## Computed values for crystals of space group I-42m: density and volume per atom

For 11 crystals of space group I-42m, we collect here the density and volume per atom as calculated with PBEsol using GPAW.

| crystal | density (g/cm³) | volume per atom (Å³) |
|---|---|---|
| TiZnCu2Se4 | 5.4 | 21.5 |
| Al3InSb4 | 4.7 | 30.3 |
| In4BiP3 | 5.7 | 27.9 |
| Cs6ZnCoCl10 | 3.6 | 33.1 |
| ZnAg2SnS4 | 4.9 | 22.2 |
| TaW14Mo | 18.5 | 16.0 |
| Ga3AlAs4 | 4.8 | 23.0 |
| Li2CoSnS4 | 3.3 | 20.4 |
| K3NbO8 | 3.2 | 14.8 |
| ZrSn3O8 | 7.0 | 11.3 |
| NaNbAg2Te4 | 5.3 | 32.9 |

The largest volume per atom in the table belongs to Cs6ZnCoCl10 (33.1 Å³), and the smallest to ZrSn3O8 (11.3 Å³). Within this table, the density and the volume per atom show no clear relation to each other. In g/cm³, the density is 1.6605 times the mean atomic mass in u divided by the volume per atom in Å³.